I calculated the lattice parameter b and density of 12 crystals of space group P2/m that contain gold with EAM, using LAMMPS, and collected the results in the following table.

| crystal | b (Å) | density (g/cm³) |
|---|---|---|
| Fe3NiAu4 | 2.76 | 14.94 |
| AgAu2Pt | 2.82 | 17.80 |
| AuPd | 2.83 | 15.90 |
| Fe3Au5 | 2.78 | 16.09 |
| Cu5Au | 2.62 | 11.40 |
| Ni2CuAu5 | 2.80 | 16.07 |
| Ag2Au2Pt | 2.81 | 16.40 |
| AgAuPt2 | 2.78 | 18.53 |
| NiCu2Au | 2.72 | 12.20 |
| Ni2AgAu | 2.74 | 12.19 |
| CoCu3Au2 | 2.75 | 13.19 |
| Au2PdPt | 2.82 | 18.25 |

I found that a larger lattice parameter b usually went together with a higher density. This did not hold for AuPd and AgAuPt2. The lattice parameter b of AuPd was larger, 2.83 Å against 2.78 Å, yet its density was lower, 15.90 g/cm³ against 18.53 g/cm³. The mean lattice parameter b was 2.72 Å for the 4 crystals that contain copper and 2.79 Å for the remaining ones.